The following table gathers 6 crystals of two elements, together with their band gap and effective hole mass as calculated at the PBE level in FLEUR. The crystal structures used here had been relaxed beforehand with PBE+D3(BJ). Keep in mind that the mean atomic mass needs no calculation at all: the formula alone determines it.

\begin{tabular}{lrrrr}
\hline
crystal & structure & band gap (eV) & mean atomic mass (u) & hole mass (mₑ) \\
\hline
MoS2 & P6\_3/mmc & 0.8 & 53.4 & 0.71 \\
HfS2 & CdI2 type & 0.8 & 80.9 & 0.63 \\
WS2 & P6\_3/mmc & 0.9 & 82.7 & 0.63 \\
HgO & Pnma & 1.1 & 108.3 & 1.26 \\
WSe2 & P6\_3/mmc & 0.9 & 113.9 & 0.84 \\
AuBr & P4\_2/ncm & 1.5 & 138.4 & 0.69 \\
\hline
\end{tabular}

For the 3 crystals in the table that contain sulfur, the band gap averages 0.8 eV. The other crystals have a mean band gap of 1.2 eV. On the whole, the mean atomic mass rises along with the band gap: where the band gap is larger, the mean atomic mass is usually higher too. Contrary to this tendency, HgO has a larger band gap than WSe2 (1.1 eV against 0.9 eV), while its mean atomic mass is lower (108.3 u against 113.9 u). As is usual for PBE, the calculated band gaps tend to be smaller than the measured ones.